### Comparing c-axis Drude plasma energy, volume per atom, Debye temperature and c-axis phonon-limited resistivity at 300 K across crystals that contain gold

The c-axis Drude plasma energy, volume per atom, Debye temperature and c-axis phonon-limited resistivity at 300 K shown below were not measured but calculated, with PBEsol in the unnamed code, for 7 crystals that contain gold.

| crystal | structure | c-axis Drude plasma energy (eV) | volume per atom (Å³) | elastic Debye temperature (K) | c-axis phonon-limited resistivity at 300 K (μΩ cm) |
|---|---|---|---|---|---|
| InAu2Pd | P3m1 | 6.363 | 17.49 | 169 | 11.86 |
| AgAuPd2Sn2 | P-3m1 | 4.598 | 17.60 | 189 | 36.05 |
| CoAuSn4 | P4/mmm | 5.132 | 21.82 | 196 | 16.89 |
| AuPt | R-3m | 6.268 | 15.94 | 217 | 3.28 |
| InNiAuSn | P3m1 | 5.073 | 19.21 | 230 | 17.99 |
| AuPd | P4/mmm | 6.121 | 15.72 | 234 | 2.88 |
| InAuPd2 | P4/mmm | 4.534 | 16.24 | 282 | 7.11 |

Reading down the column, we find that the volume per atom is largest for CoAuSn4, at 21.82 Å³, and smallest for AuPd, at 15.72 Å³. There is a clear trend between the c-axis phonon-limited resistivity at 300 K and the volume per atom. On the whole, the crystals with a higher c-axis phonon-limited resistivity at 300 K also show a larger volume per atom. Not every pair follows the trend, however. AgAuPd2Sn2 has a higher c-axis phonon-limited resistivity at 300 K than CoAuSn4, with 36.05 μΩ cm compared with 16.89 μΩ cm, but its volume per atom of 17.60 Å³ is smaller than the 21.82 Å³ of CoAuSn4. If we separate the crystals that contain tin from the others, we find a mean volume per atom of 19.54 Å³ for these 3 and 16.35 Å³ for the remaining ones.